I ran GLLB-SC calculations in GPAW for 11 crystals that contain potassium, and the table gives their minimum direct gaps. The geometries come from a prior relaxation carried out with r2SCAN. The mean atomic mass column is derived from the formulas, not from the calculations.

\begin{tabular}{lrrr}
\hline
crystal & structure & mean atomic mass (u) & minimum direct gap (eV) \\
\hline
KCl & CsCl type & 37.27 & 9.5 \\
K3ScCl6 & Fm-3m & 37.50 & 7.1 \\
CsKSnH6O6 & R3 & 26.18 & 7.0 \\
KAs4ClO6 & P6/mmm & 39.19 & 6.0 \\
K2AgSbF6 & Fm-3m & 42.18 & 4.8 \\
Cs2KScI6 & Fm-3m & 111.13 & 4.3 \\
Cs2KAsI6 & Fm-3m & 114.12 & 3.8 \\
KAgO & I4/mmm & 54.32 & 3.7 \\
K2AgSbCl6 & Fm-3m & 52.05 & 3.3 \\
K2AgSbBr6 & Fm-3m & 78.72 & 2.6 \\
K2AgSbI6 & Fm-3m & 106.92 & 1.8 \\
\hline
\end{tabular}

Of the crystals in the table, KCl has the largest minimum direct gap, at 9.5 eV, and K2AgSbI6 has the smallest minimum direct gap, at 1.8 eV. Where the minimum direct gap is larger, the mean atomic mass is mostly lower. Against this trend, Cs2KScI6 has a mean atomic mass of 111.13 u, which is higher than the 52.05 u of K2AgSbCl6, although its minimum direct gap of 4.3 eV is larger than the 3.3 eV of K2AgSbCl6.